For 13 crystals of space group P4mm that contain oxygen, the lattice parameter a and minimum optical phonon frequency listed here come from calculations with rVV10, carried out in the unnamed plane-wave code.

| crystal | a (Å) | min. optical phonon at Γ (cm⁻¹) |
|---|---|---|
| CaSnO2 | 4.022 | 156 |
| CuSnO2 | 3.883 | 146 |
| ZnSnO2 | 3.920 | 144 |
| PbTiO3 | 3.880 | 100 |
| SnPbO2 | 3.966 | 95 |
| GeSnO2 | 3.773 | 40 |
| MgSn3O4 | 3.907 | 33 |
| ZnSn3O4 | 3.909 | 29 |
| Ca2TiSnO6 | 3.812 | 23 |
| CdSn3O4 | 3.967 | 20 |
| ZnGeO2 | 3.838 | −37 |
| Ge3Sn5O8 | 3.804 | −51 |
| CdPbO2 | 4.291 | −158 |

In this set of crystals, the lattice parameter a does not appear to depend in any clear way on the minimum optical phonon frequency. The 10 crystals in the table that contain tin have a mean minimum optical phonon frequency of 64 cm⁻¹, compared with −32 cm⁻¹ for the rest. CdPbO2 has the lowest minimum optical phonon frequency in the table (−158 cm⁻¹), and CaSnO2 the highest (156 cm⁻¹).

Wherever the phonon frequencies in the table drop below zero, the negative value marks an imaginary frequency, so the structure in this form is not a stable one.